# The minimum direct gaps of crystals of space group P4/mmm

In this example, GPAW and TASK were used to calculate the minimum direct gaps for 10 crystals of space group P4/mmm, and the results are collected in the table below. Before these calculations, the crystal structures had been relaxed with r2SCAN. Only the mean atomic mass is not calculated here. It is simply derived from the formula of each crystal.

| crystal | minimum direct gap (eV) | mean atomic mass (u) |
|---|---|---|
| Mg5CdO6 | 4.7 | 27 |
| Sr2SeS | 3.9 | 72 |
| LaYAl2O6 | 4.9 | 38 |
| TiSnPb2O6 | 2.6 | 68 |
| LaAl2BiO6 | 4.4 | 50 |
| Ba2TiSnO6 | 2.9 | 54 |
| LaLuAl2O6 | 5.1 | 46 |
| Mg5ZnO6 | 5.7 | 24 |
| Ba2SeS | 3.5 | 96 |
| BaTi2PbO6 | 2.7 | 54 |

As a general pattern, the mean atomic mass tends to be lower where the minimum direct gap is larger. Some crystals may not follow it. Not every pair follows it. Compare Sr2SeS and BaTi2PbO6: the minimum direct gap of Sr2SeS is 3.9 eV, that of BaTi2PbO6 is 2.7 eV, but for the mean atomic mass we find 72 u for Sr2SeS and 54 u for BaTi2PbO6, so the mean atomic mass of Sr2SeS is higher. The largest minimum direct gap belongs to Mg5ZnO6, at 5.7 eV. At the other end sits TiSnPb2O6, whose minimum direct gap of 2.6 eV is the smallest in the table. Splitting the table into two groups helps. Those that contain titanium, 3 crystals in all, average 2.7 eV in minimum direct gap, compared with 4.6 eV for the rest.